We calculated maximum zone-centre phonon frequency without LO shift and lattice parameter c for 11 crystals of space group Pc with SevenNet-l3i5, using SevenNet, and put the results in the table below.

```
crystal	max. phonon at Γ, no LO shift (cm⁻¹)	c (Å)
ZrWO4	713	5.3838
HfGeO4	757	5.3488
HfSnS4	346	6.3014
TiSnS4	322	6.1993
ZrSnS4	336	6.3206
TiWO4	684	5.1970
Na2CaZrS4	331	6.6847
Mg2SiGeN4	842	5.4254
ScTaO4	776	5.2765
HfWO4	737	5.3578
CaLi2ZrS4	359	6.5000
```

The range of maximum zone-centre phonon frequency without LO shift runs from 322 cm⁻¹ for TiSnS4 up to 842 cm⁻¹ for Mg2SiGeN4. Crystals with a larger lattice parameter c mostly have a lower maximum zone-centre phonon frequency without LO shift. It doesn't hold for Mg2SiGeN4 compared with TiWO4. Its lattice parameter c is larger (5.4254 Å against 5.1970 Å), yet its maximum zone-centre phonon frequency without LO shift, at 842 cm⁻¹, is higher than that of TiWO4, at 684 cm⁻¹. There's a further exception with TiSnS4 and CaLi2ZrS4. The lattice parameter c of CaLi2ZrS4 (6.5000 Å) is larger than that of TiSnS4 (6.1993 Å), and yet the maximum zone-centre phonon frequency without LO shift of CaLi2ZrS4, 359 cm⁻¹, is higher than that of TiSnS4, 322 cm⁻¹.